Crystals that contain copper: Poisson's ratio, transverse speed of sound, elastic constant C44 and minimum optical phonon frequency

For 18 crystals that contain copper, the Poisson's ratio, transverse speed of sound, elastic constant C44 and minimum optical phonon frequency were calculated with PET-MAD-S 1.6 in UPET 0.3.1 and collected in the table below.

```json
[
  {"crystal": "Ca2Cu2AsP", "structure": "P-6m2", "Poisson's ratio": 0.212, "transverse speed of sound (km/s)": 3.292, "C44 (GPa)": 42.0, "min. optical phonon at Γ (cm⁻¹)": 91.5},
  {"crystal": "Al4CuMo", "structure": "I4/mmm", "Poisson's ratio": 0.259, "transverse speed of sound (km/s)": 3.551, "C44 (GPa)": 60.4, "min. optical phonon at Γ (cm⁻¹)": 29.9},
  {"crystal": "TiCu4Ag", "structure": "F-43m", "Poisson's ratio": 0.290, "transverse speed of sound (km/s)": 2.730, "C44 (GPa)": 78.9, "min. optical phonon at Γ (cm⁻¹)": 87.2},
  {"crystal": "ZrHfCu", "structure": "I4mm", "Poisson's ratio": 0.305, "transverse speed of sound (km/s)": 2.177, "C44 (GPa)": 69.5, "min. optical phonon at Γ (cm⁻¹)": 137.5},
  {"crystal": "In2CuAsS2", "structure": "I-4m2", "Poisson's ratio": 0.321, "transverse speed of sound (km/s)": 2.265, "C44 (GPa)": 34.9, "min. optical phonon at Γ (cm⁻¹)": 50.9},
  {"crystal": "MgCu2Se2", "structure": "P-4m2", "Poisson's ratio": 0.322, "transverse speed of sound (km/s)": 2.235, "C44 (GPa)": 32.6, "min. optical phonon at Γ (cm⁻¹)": 71.7},
  {"crystal": "Nb4Cu3", "structure": "P6/mmm", "Poisson's ratio": 0.326, "transverse speed of sound (km/s)": 2.772, "C44 (GPa)": 56.3, "min. optical phonon at Γ (cm⁻¹)": 108.7},
  {"crystal": "Cu2HgSnTe4", "structure": "I-4", "Poisson's ratio": 0.337, "transverse speed of sound (km/s)": 1.617, "C44 (GPa)": 25.1, "min. optical phonon at Γ (cm⁻¹)": 38.6},
  {"crystal": "InCuSe2", "structure": "P-4m2", "Poisson's ratio": 0.339, "transverse speed of sound (km/s)": 1.933, "C44 (GPa)": 30.2, "min. optical phonon at Γ (cm⁻¹)": 53.6},
  {"crystal": "CuAuSnSb", "structure": "P3m1", "Poisson's ratio": 0.346, "transverse speed of sound (km/s)": 1.713, "C44 (GPa)": 26.6, "min. optical phonon at Γ (cm⁻¹)": 70.6},
  {"crystal": "ZrCuN2", "structure": "P3m1", "Poisson's ratio": 0.346, "transverse speed of sound (km/s)": 3.302, "C44 (GPa)": 36.7, "min. optical phonon at Γ (cm⁻¹)": 110.8},
  {"crystal": "CuSbS2", "structure": "P3m1", "Poisson's ratio": 0.348, "transverse speed of sound (km/s)": 2.192, "C44 (GPa)": 21.3, "min. optical phonon at Γ (cm⁻¹)": 37.2},
  {"crystal": "CuAuGe2", "structure": "P-3m1", "Poisson's ratio": 0.362, "transverse speed of sound (km/s)": 1.796, "C44 (GPa)": 31.9, "min. optical phonon at Γ (cm⁻¹)": 75.6},
  {"crystal": "InCuSeS", "structure": "P3m1", "Poisson's ratio": 0.362, "transverse speed of sound (km/s)": 1.901, "C44 (GPa)": 12.7, "min. optical phonon at Γ (cm⁻¹)": 37.2},
  {"crystal": "Cu2AgSbSe4", "structure": "I-42m", "Poisson's ratio": 0.379, "transverse speed of sound (km/s)": 1.636, "C44 (GPa)": 20.7, "min. optical phonon at Γ (cm⁻¹)": 31.9},
  {"crystal": "Cu6TeSeS4", "structure": "P3m1", "Poisson's ratio": 0.400, "transverse speed of sound (km/s)": 1.842, "C44 (GPa)": 16.4, "min. optical phonon at Γ (cm⁻¹)": 27.7},
  {"crystal": "InCuAg2Au", "structure": "R3m", "Poisson's ratio": 0.413, "transverse speed of sound (km/s)": 1.212, "C44 (GPa)": 30.8, "min. optical phonon at Γ (cm⁻¹)": 43.3},
  {"crystal": "CuAgBr2", "structure": "R3m", "Poisson's ratio": 0.452, "transverse speed of sound (km/s)": 0.855, "C44 (GPa)": 1.3, "min. optical phonon at Γ (cm⁻¹)": 21.5}
]
```

A higher Poisson's ratio mostly went together with a lower transverse speed of sound. Compared with ZrHfCu, ZrCuN2 had a higher Poisson's ratio, 0.346 against 0.305, but a higher transverse speed of sound, 3.302 km/s against 2.177 km/s, contrary to the tendency. Al4CuMo showed the highest transverse speed of sound in the table (3.551 km/s), while the lowest transverse speed of sound, 0.855 km/s, was found for CuAgBr2.